Mean nearest-neighbour distance, elastic constant C12 and shear modulus for crystals that contain indium

Here is what I got for 9 crystals that contain indium. The table lists their mean nearest-neighbour distance, elastic constant C12 and shear modulus, all calculated with PBE+D3 in SIESTA.

| crystal | structure | mean nearest-neighbour distance (Å) | C12 (GPa) | shear modulus (GPa) |
|---|---|---|---|---|
| In4As3P | P-43m | 2.62 | 44.58 | 25.6 |
| LiInTe2 | I-42d | 2.75 | 25.57 | 13.2 |
| InN | wurtzite | 2.19 | 87.51 | 48.2 |
| InAs | zinc blende | 2.67 | 39.50 | 24.8 |
| InP | zinc blende | 2.57 | 47.39 | 30.4 |
| In5AsP4 | I-4 | 2.58 | 40.51 | 29.6 |
| AlIn2N3 | I-4m2 | 2.06 | 57.78 | 62.4 |
| GaInS2 | R3m | 2.47 | 25.04 | 18.5 |
| In4SbAs3 | P-43m | 2.70 | 39.15 | 22.8 |

Crystals with a higher shear modulus mostly have a higher elastic constant C12 as well, though not in every case. I'd point to In5AsP4 and In4As3P as one exception. The shear modulus is 29.6 GPa for In5AsP4 and 25.6 GPa for In4As3P, while the elastic constant C12 is 40.51 GPa for In5AsP4 and 44.58 GPa for In4As3P, so the elastic constant C12 of In5AsP4 is lower despite its higher shear modulus.